# Films with (11-20) faces: density of states near the Fermi level and surface energy

For 10 films with (11-20) faces we computed the density of states near the Fermi level and surface energy with PBEsol in Quantum ESPRESSO, and the results are collected in the table.

```
crystal,crystal structure,film,DOS within 0.2 eV of the Fermi level (states/eV per atom),surface energy (J/m²)
ScAuSi(11-20),P-6m2,4.2 Å,0.82,1.64
V2AlC(11-20),P6_3/mmc,7.2 Å,0.74,3.18
PtTeS(11-20),P3m1,7.7 Å,0.72,1.06
TiP(11-20),P6_3/mmc,5.2 Å,0.59,1.96
NiGe(11-20),R-3m,9.8 Å,0.58,0.96
ScTaN2(11-20),P6_3/mmc,4.6 Å,0.56,3.12
NbN(11-20),WC type,8.8 Å,0.56,3.22
Ni2AsP(11-20),P-6m2,3.5 Å,0.51,0.82
Si2GeC(11-20),R3m,5.3 Å,0.47,1.30
ZrTiN2(11-20),R-3m,9.3 Å,0.37,2.79
```

Sorted from the highest surface energy to the lowest surface energy, the list starts with NbN(11-20) at 3.22 J/m² and ends with Ni2AsP(11-20) at 0.82 J/m². We looked for a trend between the density of states near the Fermi level and the surface energy here and found none worth stating. The density of states near the Fermi level of TiP(11-20) (0.59 states/eV per atom) is very close to that of NiGe(11-20) (0.58 states/eV per atom), while the surface energy is clearly different: 1.96 J/m² for TiP(11-20) and 0.96 J/m² for NiGe(11-20).